Using VASP and HSE06, we calculated the minimum direct gap, ionisation energy and electron affinity of 17 sheets that contain iodine, and the table that follows lists them for each crystal. Before these calculations, all structures were relaxed with a different method, PBE.

| crystal | minimum direct gap (eV) | ionisation energy (eV) | electron affinity (eV) |
|---|---|---|---|
| InI | 2.79 | 5.278 | 2.49 |
| CuI | 3.44 | 5.714 | 2.28 |
| TaIBrO | 1.98 | 5.777 | 3.89 |
| NbIBrO | 1.99 | 6.063 | 4.11 |
| ZnSnI4 | 2.54 | 6.073 | 3.70 |
| GeSnI4 | 3.03 | 6.314 | 3.79 |
| CdSnI4 | 2.93 | 6.317 | 3.59 |
| SnPbI4 | 3.22 | 6.605 | 3.79 |
| LiAlI4 | 2.82 | 6.681 | 4.13 |
| SbI3 | 2.95 | 6.753 | 3.94 |
| BiSbI6 | 3.05 | 6.847 | 3.94 |
| ZnCdI4 | 3.27 | 6.944 | 3.72 |
| ZnHgI4 | 2.95 | 6.964 | 4.02 |
| PbI2 | 3.62 | 7.061 | 3.79 |
| CdI2 | 3.67 | 7.109 | 3.63 |
| BiI3 | 3.46 | 7.212 | 3.91 |
| YI3 | 4.20 | 7.312 | 3.15 |

There is a general tendency in the table for the minimum direct gap to increase as the ionisation energy increases. You can see an exception in LiAlI4 and CuI: LiAlI4 has the higher ionisation energy of the two, 6.681 eV compared with 5.714 eV, and still its minimum direct gap (2.82 eV) is smaller than that of CuI (3.44 eV).